Crystals of the WC type: Fermi velocity, density of states near the Fermi level and lattice parameter a

We calculate the Fermi velocity, density of states near the Fermi level and lattice parameter a of 11 crystals of the WC type with LDA, using Quantum ESPRESSO, and collect the results in the table below.

\begin{tabular}{lrrr}
\hline
crystal & mean Fermi velocity (×10⁵ m/s) & DOS within 0.2 eV of the Fermi level (states/eV per atom) & a (Å) \\
\hline
InP & 8.81 & 0.5 & 3.740 \\
VS & 3.72 & 0.7 & 3.086 \\
WS & 6.02 & 0.8 & 3.074 \\
HfN & 3.56 & 0.7 & 3.040 \\
TaC & 3.86 & 0.8 & 3.005 \\
AlAg & 9.84 & 0.2 & 2.897 \\
AlRu & 6.22 & 0.5 & 2.841 \\
SiC & 10.73 & 0.3 & 2.819 \\
AgPt & 8.77 & 0.4 & 2.743 \\
NiPd & 2.10 & 1.9 & 2.636 \\
TiCu & 3.13 & 1.0 & 2.598 \\
\hline
\end{tabular}

The table places InP at one end of the lattice parameter a range, with 3.740 Å, and TiCu at the other, with 2.598 Å. The Fermi velocity does not follow the lattice parameter a in any clear way here. Compare AlRu and SiC: almost equal in lattice parameter a (2.841 Å, 2.819 Å), they part clearly in Fermi velocity (6.22 ×10⁵ m/s, 10.73 ×10⁵ m/s).